This table holds calculated minimum direct gap and effective electron mass for 13 crystals that contain calcium. The calculations used WC and were run in FLEUR MaX-R8.1. Before these calculations, I relaxed the crystal structures with PBEsol. The mean atomic mass in the table is not a result of the calculations. It follows from the formula of each crystal.

```
crystal           structure  minimum direct gap (eV)  mean atomic mass (u)  electron mass (mₑ)
Ca2BiCl                P3m1                    1.013                  81.1               0.237
KCaZrTaO6             F-43m                    2.728                  44.7               0.459
CaHfAl2O6              Imm2                    4.187                  36.9               1.091
Ca2PCl                 R-3m                    1.644                  36.6               0.457
Ca2AsCl                P3m1                    1.736                  47.6               0.322
CaS               rock salt                    3.015                  36.1               0.399
CaTiO3     cubic perovskite                    2.328                  27.2               0.540
Ca2AsCl                R-3m                    1.402                  47.6               0.444
RbCaBr3    cubic perovskite                    4.391                  73.1               0.354
CaZr2SnO6            P4/mmm                    2.657                  43.7               0.701
Ca3BiCl3              Pm-3m                    1.652                  62.2               0.423
Ca3AsI3               Pm-3m                    1.190                  82.3               0.332
CaClF                P4/nmm                    5.516                  31.5               0.629
```

The largest effective electron mass in the table belongs to CaHfAl2O6 (1.091 mₑ), the smallest to Ca2BiCl (0.237 mₑ). Crystals with a larger effective electron mass mostly have a lower mean atomic mass. Against this trend, KCaZrTaO6 has a mean atomic mass of 44.7 u, which is higher than the 36.1 u of CaS, although its effective electron mass of 0.459 mₑ is larger than the 0.399 mₑ of CaS. Comparing CaHfAl2O6 with CaTiO3 gives another exception, since for CaHfAl2O6 a larger effective electron mass (1.091 mₑ against 0.540 mₑ) comes together with a mean atomic mass that is higher (36.9 u against 27.2 u). Averaged over the 4 crystals that contain oxygen, the effective electron mass is 0.698 mₑ. For the rest it is 0.400 mₑ.